Values of minimum optical phonon frequency, maximum zone-centre phonon frequency without LO shift and band gap in a set of crystals of space group P-3m1

We calculated the minimum optical phonon frequency, maximum zone-centre phonon frequency without LO shift and band gap of 8 crystals of space group P-3m1 with r2SCAN, using VASP, and list them in the following table. Unlike the calculated columns, the mean atomic mass comes from the formula.

```
crystal	mean atomic mass (u)	min. optical phonon at Γ (cm⁻¹)	max. phonon at Γ, no LO shift (cm⁻¹)	band gap (eV)
AlMoN2	37.74	236	739	0.00
CaAl2Si2	30.04	128	386	0.00
YScAl2O6	28.38	127	838	4.66
LuYAl2O6	41.38	108	866	4.25
Cu3Pt2	116.16	96	252	0.00
Y2S3	54.80	91	309	2.17
La2TeS2	93.91	77	249	2.16
Pb3Te2Se	159.30	20	131	0.94
```

Values of maximum zone-centre phonon frequency without LO shift range from 131 cm⁻¹ for Pb3Te2Se to 866 cm⁻¹ for LuYAl2O6. A higher maximum zone-centre phonon frequency without LO shift mostly goes with a lower mean atomic mass, though not in every case. Exceptions exist. One is LuYAl2O6, whose maximum zone-centre phonon frequency without LO shift of 866 cm⁻¹ is higher than the 386 cm⁻¹ of CaAl2Si2, while its mean atomic mass of 41.38 u is higher than the 30.04 u of CaAl2Si2. The 4 crystals that contain aluminium have a mean maximum zone-centre phonon frequency without LO shift of 707 cm⁻¹, the others one of 235 cm⁻¹.